Using VASP with PBE, the volume per atom, band gap and density were calculated for 10 crystals of space group Pmn2_1 that contain lead. The table below shows what came out.

| crystal | volume per atom (Å³) | band gap (eV) | density (g/cm³) |
|---|---|---|---|
| Ta2SiPb | 19.90 | 0.0 | 12.459 |
| Pt2GePb | 19.47 | 0.0 | 14.288 |
| CdPbSe2 | 29.23 | 0.9 | 6.783 |
| CdPbS2 | 26.90 | 1.5 | 5.921 |
| Sc2TiPbO6 | 12.33 | 2.1 | 5.939 |
| CsTlPb2Br6 | 38.72 | 2.8 | 5.280 |
| Sc2ZrPbO6 | 12.83 | 3.1 | 6.266 |
| Sc2HfPbO6 | 12.75 | 3.1 | 7.444 |
| SnPbCl4 | 28.46 | 3.2 | 4.548 |
| PbSO4 | 15.69 | 4.1 | 5.348 |

It helps to compare groups. Among the 4 crystals that contain oxygen, the band gap averages 3.1 eV, whereas the remaining crystals average 1.4 eV. As a rule, crystals with a higher density have a smaller band gap, though the rule does not hold in every case. We can see an exception when we compare Sc2HfPbO6 with CdPbS2. Sc2HfPbO6 has the higher density (7.444 g/cm³ against 5.921 g/cm³), and yet its band gap of 3.1 eV is larger than the 1.5 eV of CdPbS2.